Films with (001) faces that contain silicon: density of states near the Fermi level and work function

Below are the calculated density of states near the Fermi level and work function of 10 films with (001) faces that contain silicon. The calculations used LDA as implemented in VASP 6.6.1. All crystals were first relaxed with PBE, and the calculations were then performed on the relaxed structures.

| crystal | crystal structure | film | DOS within 0.2 eV of the Fermi level (states/eV per atom) | work function (eV) |
|---|---|---|---|---|
| Co3Ni2Si10(001) | C2/m | 8.1 Å | 0.6 | 5.1 |
| NiPdSi2(001) | P2_1/m | 17.8 Å | 0.4 | 4.8 |
| MoSi2(001) | I4/mmm | 11.8 Å | 0.4 | 4.6 |
| ZrSi2(001) | Cmcm | 9.2 Å | 0.4 | 4.5 |
| Ta3Si4Ge2(001) | C222 | 20.0 Å | 0.6 | 4.5 |
| TiTaSi4(001) | – | 9 Å, Ta at the surface | 0.7 | 4.4 |
| TiSi(001) | Pnma | 10.0 Å | 0.9 | 4.3 |
| TiCoSi(001) | Pnma | 13.8 Å | 1.1 | 4.0 |
| TiSi2(001) | Fddd | 8.6 Å | 0.8 | 3.9 |
| HfTiSi4(001) | – | 9 Å, Hf at the surface | 0.6 | 3.9 |

In most pairs of crystals, the one with the larger work function has the lower density of states near the Fermi level. A departure from this pattern is seen for Co3Ni2Si10(001) and ZrSi2(001). Their work functions are 5.1 eV and 4.5 eV, so Co3Ni2Si10(001) has the larger work function, but the densities of states near the Fermi level are 0.6 states/eV per atom and 0.4 states/eV per atom, so the density of states near the Fermi level of Co3Ni2Si10(001) is higher. Of the crystals in the table, 5 contain titanium. Their mean work function is 4.1 eV, against 4.7 eV for the others.